Results for crystals of three elements: densities of states near the Fermi level

The following table lists 13 crystals of three elements together with their densities of states near the Fermi level, values that were obtained from PBE+SOC calculations carried out in GPAW 26.7.0. Before these calculations were carried out, the crystal structures had been relaxed with a different method, PBEsol. The mean atomic mass requires no calculation, since it is fixed by the chemical formula alone.

```
crystal   structure  mean atomic mass (u)  DOS within 0.2 eV of the Fermi level (states/eV per atom)
BeSnSe2        R-3m                    71                                                       0.19
TaVSe5         I4mm                    90                                                       0.67
LuCu2Si2     I4/mmm                    72                                                       0.20
HfMoN2        P-6m2                    76                                                       0.62
LaAl2Ge2      P-3m1                    68                                                       0.37
HfTaC2       P4/mmm                    96                                                       0.28
YScAs2       P4/mmm                    71                                                       0.12
TiNbC2       P4/mmm                    41                                                       0.32
Cd3Te2Se      P-3m1                   112                                                       0.34
VGe2Sb          R3m                    79                                                       0.74
AlAuTe2         R3m                   120                                                       0.20
TiTaRu2      P4/mmm                   108                                                       0.77
NbGeSb       P4/nmm                    96                                                       0.25
```

The highest density of states near the Fermi level in the table is found for TiTaRu2, namely 0.77 states/eV per atom, and the lowest for YScAs2, namely 0.12 states/eV per atom. No clear relation between the mean atomic mass and the density of states near the Fermi level emerges from these results. The mean density of states near the Fermi level is 0.57 states/eV per atom among the 3 crystals that contain tantalum and 0.34 states/eV per atom among those that do not.